Density and density of states at the Fermi level across crystals of two elements

The table below lists the calculated density and density of states at the Fermi level of 10 crystals of two elements. All values were obtained with PBE+D3(BJ) in GPAW.

```
crystal    structure  density (g/cm³)  DOS at the Fermi level (states/eV per atom)
IrS2       CdI2 type             8.49                                         0.46
NbTe2           C2/m             7.79                                         0.41
InAs          P4/nmm             6.79                                         0.17
MgSn3       P6_3/mmc             6.35                                         0.56
GaS        rock salt             4.82                                         0.44
ZrCl            R-3m             4.78                                         0.30
CrBr2      CdI2 type             4.75                                         1.45
ZrCl     zinc blende             4.54                                         1.56
YCl             R-3m             3.80                                         2.16
GaS      zinc blende             3.40                                         0.84
```

The spread in density of states at the Fermi level is bounded by InAs, at 0.17 states/eV per atom, and YCl, at 2.16 states/eV per atom. The table points to an inverse tendency: the density mostly declines as the density of states at the Fermi level grows. One departure from the rule concerns IrS2 and ZrCl (R-3m). Although IrS2 has the higher density of states at the Fermi level (0.46 states/eV per atom, compared with 0.30 states/eV per atom), its density of 8.49 g/cm³ is higher than the 4.78 g/cm³ of ZrCl (R-3m). A mean density of states at the Fermi level of 1.34 states/eV per atom is found for the 3 entries that contain chlorine, compared with 0.62 states/eV per atom for the rest.